Computed lattice parameter a, c-axis phonon-limited electron mobility at 300 K and band gap for a set of crystals of space group P-4m2

This table contains 15 crystals of space group P-4m2. Their lattice parameter a, c-axis phonon-limited electron mobility at 300 K and band gap were not taken from experiment but calculated with r2SCAN in VASP. Mobilities combine HSE06 bands (VASP) with GGA electron–phonon couplings (Quantum ESPRESSO).

\begin{tabular}{lrrr}
\hline
crystal & a (Å) & c-axis phonon-limited electron mobility at 300 K (cm²/(V s)) & band gap (eV) \\
\hline
MgCdTe2 & 4.61 & 535 & 1.992 \\
Ca2SeS & 4.55 & 74 & 3.501 \\
Mg2TeSe & 4.39 & 307 & 2.534 \\
AlAgTe2 & 4.32 & 1075 & 1.056 \\
MgCdSe2 & 4.28 & 370 & 2.041 \\
MgZnSe2 & 4.09 & 439 & 2.441 \\
AlGa2InAs4 & 4.08 & 6333 & 0.871 \\
AlAgSe2 & 3.94 & 617 & 1.305 \\
Si7Ge & 3.86 & 724 & 0.733 \\
MgGeP2 & 3.85 & 937 & 0.572 \\
Be2TeSe & 3.84 & 357 & 2.284 \\
AlAgS2 & 3.73 & 359 & 2.089 \\
Be2SeS & 3.55 & 793 & 2.985 \\
Ga3BP2N2 & 3.36 & 1358 & 0.531 \\
InBN2 & 2.93 & 656 & 1.121 \\
\hline
\end{tabular}

Among the listed crystals, the c-axis phonon-limited electron mobility at 300 K of AlGa2InAs4 is highest and that of Ca2SeS is lowest, with 6333 cm²/(V s) and 74 cm²/(V s) respectively. Crystals with a larger band gap tend to have a lower c-axis phonon-limited electron mobility at 300 K. An exception to this tendency is Be2SeS: its band gap is larger than that of MgCdSe2 (2.985 eV against 2.041 eV), yet its c-axis phonon-limited electron mobility at 300 K is higher (793 cm²/(V s) against 370 cm²/(V s)). A steady rise of the c-axis phonon-limited electron mobility at 300 K is found along the series AlAgS2 359 cm²/(V s), AlAgSe2 617 cm²/(V s), AlAgTe2 1075 cm²/(V s), in which a single element is replaced by the next one down its group.